## Table of defect formation energy and density of states near the Fermi level for point defects in crystals that contain carbon

This entry collects the defect formation energy and density of states near the Fermi level of 9 point defects in crystals that contain carbon. The values are results of PBEsol calculations performed with Quantum ESPRESSO.

```
crystal    crystal structure                                                                defect  defect formation energy (eV)  DOS within 0.4 eV of the Fermi level (states/eV per atom)
ZrHfC2                  Pmmn                   C vacancy (next to 2 Hf and 4 Zr), cell of 31 atoms                         1.232                                                      0.209
HfTaC2                  R-3m                                          Hf vacancy, cell of 27 atoms                         6.574                                                      0.214
Si4Ge3C                  R3m                            Si vacancy (site 1 of 4), cell of 31 atoms                         1.761                                                      0.216
Ti2W3CN4                P3m1                            Ti vacancy (site 1 of 2), cell of 39 atoms                         3.020                                                      0.300
Ta2NbC3               I4/mmm                                      O interstitial, cell of 31 atoms                         1.967                                                      0.304
TaC                   I4/mmm  C vacancy, −1.6% biaxial strain in the (001) plane, cell of 31 atoms                         0.534                                                      0.312
Ta4ZnSiC2              P-6m2                                      N interstitial, cell of 33 atoms                        −1.003                                                      0.382
Ta2Mo2CN3               P3m1                             N vacancy (site 1 of 3), cell of 31 atoms                         2.775                                                      0.417
V2C                CdI2 type                                           V vacancy, cell of 26 atoms                         4.799                                                      0.677
```

Comparison of the defect formation energy with the density of states near the Fermi level reveals no consistent tendency in either direction. All defects considered are neutral. Their energies are given for atoms exchanged with the pure elements.